## Band gap, Debye temperature and bulk modulus of crystals that contain cadmium

The band gap, Debye temperature and bulk modulus given here for 11 crystals that contain cadmium were obtained by calculation, with PBE+D3(BJ) as the method and CP2K as the code.

| crystal | structure | band gap (eV) | elastic Debye temperature (K) | bulk modulus (GPa) |
|---|---|---|---|---|
| CdSe | NiAs type | 0.00 | 173 | 68.3 |
| Cd2AsCl | R3m | 0.00 | 134 | 30.4 |
| CdO | rock salt | 0.00 | 343 | 133.3 |
| CdSe | rock salt | 0.00 | 253 | 69.2 |
| BaCdO2 | P4/mmm | 0.00 | 319 | 83.9 |
| CdSnAs2 | P-4m2 | 0.00 | 211 | 52.1 |
| CdS | rock salt | 0.21 | 308 | 77.0 |
| CdHgS2 | P-4m2 | 0.27 | 176 | 57.7 |
| Cd6Te4SeS | P3 | 0.39 | 162 | 44.9 |
| ZnCd2SeS2 | P3m1 | 0.68 | 215 | 57.1 |
| Cd3SeS2 | I-4m2 | 0.85 | 195 | 55.9 |

Comparing the columns shows that a higher Debye temperature mostly accompanies a higher bulk modulus, even if the pattern has exceptions. Not every pair fits the tendency. The bulk modulus of CdSe (NiAs type) (68.3 GPa) is higher than that of CdSnAs2 (52.1 GPa), but the Debye temperature of CdSe (NiAs type), 173 K, is lower than the 211 K found for CdSnAs2. The bulk modulus drops steadily through the series CdO 133.3 GPa, CdS 77.0 GPa, CdSe (rock salt) 69.2 GPa, where one element is replaced by the next one down its group. The highest bulk modulus in this set belongs to CdO (133.3 GPa), and the lowest bulk modulus belongs to Cd2AsCl (30.4 GPa).